## Calculated Young's modulus and mean nearest-neighbour distance of crystals of space group Pm

We calculated the Young's modulus and mean nearest-neighbour distance of 9 crystals of space group Pm with PET-OMat-S. The runs were done in UPET 0.3.1. The table shows the results.

| crystal | Young's modulus (GPa) | mean nearest-neighbour distance (Å) |
|---|---|---|
| Co2NiPtGe4 | 152.36 | 2.392 |
| ZrHfTiPdSi4 | 127.18 | 2.530 |
| Ti4NiPt3Si8 | 124.33 | 2.442 |
| Ba2Mg3ZrHfCo2 | 50.87 | 2.824 |
| Al3Ga2In3As6P2 | 86.76 | 2.477 |
| Fe2Co2BC | 205.10 | 1.905 |
| Ga8As3P5 | 107.90 | 2.402 |
| AlIn3As2P2 | 78.61 | 2.514 |
| Ta2PtWSi4 | 128.68 | 2.506 |

The mean nearest-neighbour distance and the Young's modulus tend to move in opposite directions. A larger mean nearest-neighbour distance mostly goes with a lower Young's modulus. Compare ZrHfTiPdSi4 and Al3Ga2In3As6P2. ZrHfTiPdSi4 has a larger mean nearest-neighbour distance, 2.530 Å against 2.477 Å. Yet its Young's modulus is higher, 127.18 GPa against 86.76 GPa. The largest value of the mean nearest-neighbour distance is 2.824 Å, for Ba2Mg3ZrHfCo2. The smallest is 1.905 Å, for Fe2Co2BC.